# Calculated electron affinity and band gap of films with (11-20) faces that contain arsenic

For 14 films with (11-20) faces that contain arsenic, the electron affinity and band gap given below were calculated with PBE using SIESTA. All structures are those obtained by prior relaxation with PBEsol.

```
crystal,crystal structure,film,electron affinity (eV),band gap (eV)
GaInAs2(11-20),P3m1,4.1 Å,3.491,1.798
Hg2AsI(11-20),R3m,9.0 Å,3.268,1.628
Ga3SbAsP(11-20),P3m1,4.1 Å,3.522,1.549
AlIn4As2P3(11-20),R3m,8.3 Å,3.802,1.327
RbCd4As3(11-20),R-3m,4.5 Å,2.604,1.267
Ga3Sb2As(11-20),P3m1,4.2 Å,3.586,1.232
GaInSbAs(11-20),P3m1,8.6 Å,3.571,1.206
Al2Ga4SbAsP4(11-20),–,"8 Å, As at the surface",4.016,1.003
In2SbAs(11-20),R3m,8.9 Å,3.739,0.879
AlGaAsN(11-20),P3m1,5.3 Å,4.374,0.583
AlGaSbAs(11-20),–,"8 Å, Sb at the surface",3.876,0.525
AlGaIn3As5(11-20),R3m,6.3 Å,4.503,0.425
AlGaInAs3(11-20),P3m1,6.2 Å,4.653,0.374
Ga3As2P(11-20),P3m1,5.9 Å,4.736,0.277
```

The electron affinity broadly runs against the band gap: crystals whose band gap is larger mostly have a smaller electron affinity. AlIn4As2P3(11-20) departs from this: its band gap is larger than that of GaInSbAs(11-20) (1.327 eV against 1.206 eV), yet its electron affinity is larger (3.802 eV against 3.571 eV). For the 6 crystals that contain aluminium, the mean band gap is 0.706 eV, against 1.230 eV for the others. Ga3As2P(11-20) has the smallest band gap (0.277 eV), and GaInAs2(11-20) the largest (1.798 eV).